The following table gives calculated values of maximum atomic spin moment and gap between filled and empty levels for 15 antimony-doped crystals that contain oxygen. The calculations were carried out in Quantum ESPRESSO at the PBE level.

| crystal | crystal structure | defect | max. spin moment of an atom (μB) | gap between filled and empty levels (eV) |
|---|---|---|---|---|
| SiO2 | P4_12_12 | Sb-doped, cell of 24 atoms | 0.20 | 0.67 |
| GeO2 | C2 | Sb-doped, cell of 24 atoms | 0.21 | 0.44 |
| SnSiO4 | P2 | Sb-doped, cell of 36 atoms | 0.20 | 0.40 |
| Zr2TiSiO8 | I-4m2 | Sb-doped, cell of 48 atoms | 0.14 | 0.38 |
| ZrHfO4 | P-4m2 | Sb-doped, cell of 24 atoms | 0.14 | 0.25 |
| SiGeO4 | I-4 | Sb-doped, cell of 30 atoms | 0.12 | 0.22 |
| CaSnB2O6 | R-3 | Sb-doped, cell of 40 atoms | 0.17 | 0.18 |
| Mg2SiGeO6 | R3 | Sb-doped, cell of 40 atoms | 0.14 | 0.13 |
| ZrTi2Pb3O9 | Cmm2 | Sb-doped, cell of 30 atoms | 0.10 | 0.09 |
| SrCrO2 | P4/mmm | Sb-doped, cell of 32 atoms | 2.63 | 0.00 |
| Si3GeO8 | Immm | Sb-doped, cell of 48 atoms | 0.16 | 0.00 |
| HfVO4 | Pmn2_1 | Sb-doped, cell of 24 atoms | 1.01 | 0.00 |
| CaPtB2O6 | R-3 | Sb-doped, cell of 40 atoms | 0.14 | 0.00 |
| Mn2CrO6 | – | Sb-doped, sheet, cell of 36 atoms | 2.56 | 0.00 |
| TiZnO3 | R-3 | Sb-doped, cell of 40 atoms | 0.10 | 0.00 |

No evident connection between the gap between filled and empty levels and the maximum atomic spin moment can be read from the table.